A table of maximum atomic spin moments for crystals that contain nickel

Below you will find 11 crystals that contain nickel, together with their maximum atomic spin moments. These numbers were calculated using VASP and r2SCAN. These calculations start from crystal structures that had been relaxed with another method, namely PBE+U. Only the mean atomic mass column was not calculated in this way: it is taken from the formula.

| crystal | structure | mean atomic mass (u) | max. spin moment of an atom (μB) |
|---|---|---|---|
| V2Ni3P2O14 | P-1 | 27 | 1.41 |
| MgNiGeO4 | Imma | 31 | 1.66 |
| Mg2V2NiO8 | Cmce | 26 | 1.66 |
| Na3TlNi4F12 | Amm2 | 37 | 1.74 |
| Ba4Ni3F14 | P-62m | 47 | 1.76 |
| Rb3CdNi2F9 | P4/mmm | 44 | 1.78 |
| NaVNiF6 | P4_2nm | 27 | 1.83 |
| Ni2AgAuF7 | Imma | 50 | 1.85 |
| Na3CrNi3O8 | R-3m | 28 | 2.15 |
| Cr3NiO7 | R-3 | 30 | 2.28 |
| K2FeNiF7 | Imma | 30 | 4.27 |

- Of the crystals in the table, K2FeNiF7 has the largest maximum atomic spin moment, at 4.27 μB, and V2Ni3P2O14 has the smallest, at 1.41 μB.
- There is no clear link between the maximum atomic spin moment and the mean atomic mass among these crystals.
- The maximum atomic spin moment of NaVNiF6 is 1.83 μB, very close to the 1.85 μB of Ni2AgAuF7. Their mean atomic mass, on the other hand, is quite different, at 27 u and 50 u.